### Maximum zone-centre phonon frequency without LO shift, volume per atom and density of crystals that contain niobium

I ran PBEsol calculations in the unnamed plane-wave code for 14 crystals that contain niobium. The table gives their maximum zone-centre phonon frequency without LO shift, volume per atom and density.

| crystal | structure | max. phonon at Γ, no LO shift (cm⁻¹) | volume per atom (Å³) | density (g/cm³) |
|---|---|---|---|---|
| NbBO4 | I4_1/amd | 971.90 | 8.8 | 5.3 |
| Y2TaNbO8 | C2 | 802.48 | 12.1 | 6.6 |
| NbWC | P3m1 | 668.15 | 13.0 | 12.3 |
| Nb3Al2WC2 | P3m1 | 667.71 | 14.0 | 8.0 |
| HfNbCN | I4_1md | 637.87 | 11.3 | 10.9 |
| TiNbC | P3m1 | 633.25 | 13.2 | 6.4 |
| TaNbRuN3 | Amm2 | 605.78 | 10.6 | 10.9 |
| KNbO3 | P4mm | 586.44 | 12.8 | 4.7 |
| Ta2NbP3 | P-62c | 417.61 | 17.5 | 8.6 |
| NbP | I4_1md | 389.49 | 15.6 | 6.6 |
| Hf2TaNbSi4 | Pmmm | 366.18 | 16.2 | 9.5 |
| MgNb | CsCl type | 301.24 | 18.2 | 5.3 |
| Nb5Co4W | P4/mmm | 255.53 | 14.3 | 10.2 |
| TaNbGe | I4/mmm | 254.38 | 17.0 | 11.3 |

Volume per atom and maximum zone-centre phonon frequency without LO shift mostly move in opposite directions. Where the volume per atom is larger, the maximum zone-centre phonon frequency without LO shift is usually lower. NbWC and TaNbRuN3 go against this. NbWC has the larger volume per atom, 13.0 Å³ against 10.6 Å³. Yet its maximum zone-centre phonon frequency without LO shift is higher, 668.15 cm⁻¹ against 605.78 cm⁻¹. For volume per atom, MgNb is at the top with 18.2 Å³. NbBO4 is at the bottom with 8.8 Å³. 3 crystals in the table contain oxygen. Their mean volume per atom is 11.2 Å³, against 14.6 Å³ for the others.